# Calculated degree of spin polarisation near the Fermi level and maximum atomic spin moment: crystals that contain arsenic

Calculated degree of spin polarisation near the Fermi level and maximum atomic spin moment are given here for 7 crystals that contain arsenic. The method is LDA, and the program is SIESTA. The structures used here come from an earlier relaxation with PBE. Mean atomic masses come from the chemical formula alone.

| crystal | structure | degree of spin polarisation (%) | mean atomic mass (u) | max. spin moment of an atom (μB) |
|---|---|---|---|---|
| CrFeAs | P-62m | 32.3 | 61 | 2.42 |
| MnNiAs | half-Heusler | 99.5 | 63 | 3.70 |
| CrCoAs | P-62m | 19.4 | 62 | 2.57 |
| Mn2AlAs | P2_1 | 3.5 | 53 | 2.01 |
| CrCuAs | P-62m | 34.9 | 63 | 3.75 |
| Fe2As | P4/nmm | 72.8 | 62 | 2.45 |
| BaCo2As2 | I4/mmm | 15.9 | 81 | 0.37 |

At 99.5 %, MnNiAs has the highest degree of spin polarisation near the Fermi level in the table. At the other end stands Mn2AlAs, with 3.5 %. The table shows a tendency. As the degree of spin polarisation near the Fermi level grows, the maximum atomic spin moment mostly grows as well. One exception is CrFeAs. Its degree of spin polarisation near the Fermi level of 32.3 % exceeds the 19.4 % of CrCoAs. Its maximum atomic spin moment, 2.42 μB, is nevertheless smaller than the 2.57 μB of CrCoAs.